The table below lists the mean nearest-neighbour distance, electron affinity and band gap of 10 films with (010) faces that contain oxygen, as calculated with r2SCAN+rVV10 in the unnamed code.

| crystal | crystal structure | film | mean nearest-neighbour distance (Å) | electron affinity (eV) | band gap (eV) |
|---|---|---|---|---|---|
| Sn3PbO8(010) | Cmmm | 10.4 Å | 2.034 | 6.8 | 0.6 |
| PbO2(010) | Pbcn | 5.9 Å | 2.101 | 6.9 | 0.8 |
| Mg2ZnHgO4(010) | Amm2 | 12.0 Å | 1.963 | 4.8 | 0.8 |
| MgVO3(010) | Cmcm | 15.2 Å | 1.816 | 3.7 | 1.5 |
| SrW2O6(010) | C2/m | 17.6 Å | 1.939 | 4.6 | 1.6 |
| ZrTi3O8(010) | Cmmm | 10.0 Å | 1.909 | 5.5 | 1.9 |
| MgZnO2(010) | Pmc2_1 | 5.6 Å | 1.886 | 2.9 | 2.4 |
| HfSnO4(010) | Cmmm | 13.8 Å | 2.013 | 5.2 | 2.4 |
| ScAl2InO6(010) | P2_1/c | 10.3 Å | 1.842 | 3.6 | 2.6 |
| TaInO4(010) | P2/c | 11.6 Å | 1.946 | 3.6 | 3.7 |

On the whole, the crystals with the larger electron affinity are those with the smaller band gap. Compare HfSnO4(010) with MgVO3(010). The electron affinity is larger for HfSnO4(010) (5.2 eV, against 3.7 eV), while the band gap of HfSnO4(010) is larger (2.4 eV, against 1.5 eV). Comparing ZrTi3O8(010) with Mg2ZnHgO4(010) yields one more exception: the electron affinity is larger for ZrTi3O8(010) (5.5 eV) than for Mg2ZnHgO4(010) (4.8 eV), but the band gap of ZrTi3O8(010) (1.9 eV) is larger than that of Mg2ZnHgO4(010) (0.8 eV). The largest band gap is found for TaInO4(010) and the smallest for Sn3PbO8(010).